**Crystals that contain manganese: Fermi velocity, maximum atomic spin moment and density of states near the Fermi level**

Calculations with revPBE, performed in VASP, yield the Fermi velocity, maximum atomic spin moment and density of states near the Fermi level of the 6 crystals that contain manganese listed below. Before these calculations, the structures were relaxed with PBEsol. The column of mean atomic masses does not derive from the calculations. It follows from the composition given by the formula.

```
crystal,mean Fermi velocity (×10⁵ m/s),mean atomic mass (u),max. spin moment of an atom (μB),DOS within 0.2 eV of the Fermi level (states/eV per atom)
MnCo3 (R-3m),2.953,57.93,2.8,1.09
LaMnAu2 (P4/mmm),4.452,146.95,3.9,0.64
MnInNiIr (F-43m),3.990,105.17,3.6,0.60
MnInNiPt (F-43m),5.470,105.88,3.7,0.58
MnInNiPd (F-43m),5.766,83.72,3.7,0.56
MnInNiAu (F-43m),5.930,106.36,3.7,0.56
```

With respect to the maximum atomic spin moment, the extremes are LaMnAu2 at 3.9 μB and MnCo3 at 2.8 μB. The maximum atomic spin moment and the mean atomic mass tend to rise together across the table. Of MnInNiPd and MnInNiIr, it is MnInNiPd that has the larger maximum atomic spin moment (3.7 μB, against 3.6 μB for MnInNiIr). Its mean atomic mass, however, is lower: 83.72 u against 105.17 u.